The rows hold 12 crystals that contain oxygen. Their net spin moments per atom are calculated values, obtained with HSE06 in the unnamed plane-wave code. The structures were relaxed beforehand with PBEsol. The mean atomic mass was not computed. It is read off the chemical formula.

| crystal | structure | mean atomic mass (u) | net moment per atom (μB) |
|---|---|---|---|
| Ba2MnFeO6 | P4/mmm | 48 | 0.700 |
| Ti3VO8 | Cm | 27 | 0.083 |
| NiP2O6 | P-1 | 24 | 0.222 |
| Nd2NiO4 | Fmmm | 59 | 0.000 |
| LiCo2O3 | C2/c | 29 | 0.500 |
| MnAg6O4 | P6_3mc | 70 | 0.196 |
| ScCrFeCoO6 | R3 | 31 | 0.800 |
| BiFeO3 | cubic perovskite | 63 | 1.000 |
| Nb2VWO8 | Pm | 46 | 0.222 |
| Mn2O3 | R-3c | 32 | 0.800 |
| MgFeO2 | P4/mmm | 28 | 0.920 |
| Ba3ZrOsO7 | I4mm | 67 | 0.167 |

The net spin moment per atom does not follow the mean atomic mass in any clear way. The net spin moment per atom ranges from 0.000 μB for Nd2NiO4 to 1.000 μB for BiFeO3.